# Degree of spin polarisation near the Fermi level, density, density of states near the Fermi level and mean nearest-neighbour distance for a set of crystals of two elements

Each of the 12 crystals of two elements below was calculated with r2SCAN in VASP 6.6.1, and the table gives the resulting degree of spin polarisation near the Fermi level, density, density of states near the Fermi level and mean nearest-neighbour distance.

```
crystal    structure  degree of spin polarisation (%)  density (g/cm³)  DOS within 0.2 eV of the Fermi level (states/eV per atom)  mean nearest-neighbour distance (Å)
Co3C            R-3c                            69.88             8.12                                                      0.711                                1.880
MnGa4          Im-3m                            68.60             6.49                                                      0.286                                2.402
ThFe2    cubic Laves                            29.83            10.95                                                      1.155                                2.793
Co3W      Cu3Au type                            32.40            13.28                                                      0.344                                2.517
Co3Mo          P-6m2                            46.72             9.36                                                      0.991                                2.481
CoRh           P-3m1                            30.72            10.71                                                      1.042                                2.539
Fe3As          Pm-3n                            38.77             8.15                                                      0.565                                2.380
CoF3       ReO3 type                            96.24             3.53                                                      0.667                                1.897
Nd2O3          P-3m1                           100.00             7.38                                                      1.835                                2.371
Fe7Co          Im-3m                            63.19             8.08                                                      0.672                                2.467
NiCl3           R-3c                            60.87             3.53                                                      0.469                                2.304
VAu3      Cu3Au type                            44.26            15.55                                                      0.755                                2.894
```

Sorting by mean nearest-neighbour distance roughly sorts by degree of spin polarisation near the Fermi level as well, but in the opposite direction. MnGa4 and NiCl3 go the other way. Although the mean nearest-neighbour distance of MnGa4 is larger (2.402 Å versus 2.304 Å), its degree of spin polarisation near the Fermi level of 68.60 % is higher than the 60.87 % found for NiCl3. The degree of spin polarisation near the Fermi level ranges from 29.83 % for ThFe2 up to 100.00 % for Nd2O3. With a mean nearest-neighbour distance of 2.380 Å for Fe3As and 2.371 Å for Nd2O3, the two are close in mean nearest-neighbour distance. Their degrees of spin polarisation near the Fermi level, 38.77 % and 100.00 %, are not.